## Calculated volume per atom, minimum optical phonon frequency and maximum zone-centre phonon frequency without LO shift for crystals of space group P-42m

For 7 crystals of space group P-42m, the volume per atom, minimum optical phonon frequency and maximum zone-centre phonon frequency without LO shift were computed at the PET-OMat-S level in UPET 0.3.1 and are listed here.

```
crystal    volume per atom (Å³)  min. optical phonon at Γ (cm⁻¹)  max. phonon at Γ, no LO shift (cm⁻¹)
ZrHf2TiO8                  11.0                             92.0                                724.29
AlGa2AsN4                  12.5                            146.1                                615.74
Mn3PtF8                    12.7                           −146.4                                402.02
Mg3Cd3P4                   23.1                            −68.8                                322.55
Mg3Cd3As4                  25.6                            −56.6                                278.75
Mg3Cd3Sb4                  31.2                            −31.6                                230.49
Zn3Cd3As4                  24.2                            −29.8                                171.29
```

The volume per atom ranged from 11.0 Å³ for ZrHf2TiO8 to 31.2 Å³ for Mg3Cd3Sb4. In most cases, the crystals with the higher maximum zone-centre phonon frequency without LO shift showed the smaller volume per atom. An exception to this was found in Mg3Cd3As4 compared with Zn3Cd3As4: 278.75 cm⁻¹ against 171.29 cm⁻¹ for the maximum zone-centre phonon frequency without LO shift, which is higher for Mg3Cd3As4, but 25.6 Å³ against 24.2 Å³ for the volume per atom, which is larger for Mg3Cd3As4.

We recorded imaginary phonon frequencies as negative numbers in the table. Any such value indicated that the structure was not stable as it stood.